The table below lists the formation energy, density and mean nearest-neighbour distance of 14 crystals that contain nickel, all calculated with PBEsol in the unnamed plane-wave code.

| crystal | formation energy (eV/atom) | density (g/cm³) | mean nearest-neighbour distance (Å) |
|---|---|---|---|
| In2NiF4 (I4/mmm) | -1.56 | 5.4 | 2.2287 |
| Hf2CoNi3Si4 (Cm) | -0.82 | 8.9 | 2.3538 |
| NiPdSiGe (Pm) | -0.51 | 8.0 | 2.3550 |
| Ni2Pt2SiGe (Cm) | -0.47 | 12.0 | 2.3641 |
| Mg4CoNiIr10B4 (P4/m) | -0.36 | 14.5 | 2.2761 |
| CoNi3Ge4 (R3) | -0.24 | 8.8 | 2.4054 |
| ZrInCdNi2 (Cmmm) | -0.23 | 8.7 | 2.5720 |
| Ni2SnBi (P-3m1) | -0.17 | 10.4 | 2.5690 |
| GdCo3Ni2 (Cmmm) | -0.13 | 9.5 | 2.4407 |
| Ni3Cu3Sn2 (R-3m) | -0.09 | 9.6 | 2.5498 |
| In2Ni4CuAg (Pm) | -0.03 | 9.8 | 2.5569 |
| FeNi (C2) | -0.01 | 8.8 | 2.4535 |
| Fe3CoNi3 (Imm2) | 0.01 | 8.9 | 2.4575 |
| NiIr11 (P-6m2) | 0.08 | 21.7 | 2.6682 |

If you sort by formation energy, you will see the mean nearest-neighbour distance climb along with it for most of the crystals, though not for every one. For FeNi and ZrInCdNi2 the rule breaks down. The formation energy is -0.01 eV/atom for FeNi and -0.23 eV/atom for ZrInCdNi2, while the mean nearest-neighbour distance is 2.4535 Å for FeNi and 2.5720 Å for ZrInCdNi2, so the mean nearest-neighbour distance of FeNi is smaller.